### Calculated band gap, ionisation energy and electron affinity of films with (010) faces

The 9 films with (010) faces in the table below were treated with PBEsol+D3 in GPAW 26.7.0, and their calculated band gap, ionisation energy and electron affinity are listed. All calculations were carried out on structures relaxed beforehand with PBE.

```
crystal,crystal structure,film,band gap (eV),ionisation energy (eV),electron affinity (eV)
CaMgC4(010),Cm,3.7 Å,3.154,6.7,3.59
GaIn2AsP2(010),Imm2,8.3 Å,0.919,5.1,4.13
GaIn4As5(010),Imm2,10.8 Å,0.600,4.8,4.23
Sb4Te3Se3(010),C2/m,6.2 Å,0.200,4.7,4.46
Ga2Te3(010),Cc,6.4 Å,0.540,5.0,4.47
Zn3CdHg2Se6(010),Cm,12.7 Å,0.870,5.6,4.74
LiBC5(010),Amm2,11.5 Å,0.280,5.1,4.78
AlGa3As2P2(010),Cm,6.0 Å,0.392,5.3,4.88
SnSiO4(010),Cmmm,9.8 Å,1.221,7.1,5.84
```

The band gap and the ionisation energy broadly increase together across the table. This tendency is not without exceptions. GaIn4As5(010) has a larger band gap than LiBC5(010) (0.600 eV against 0.280 eV), yet its ionisation energy is lower (4.8 eV against 5.1 eV). Crystals that contain gallium, of which there are 4, show a mean ionisation energy of 5.0 eV, against 5.8 eV for the rest of the table.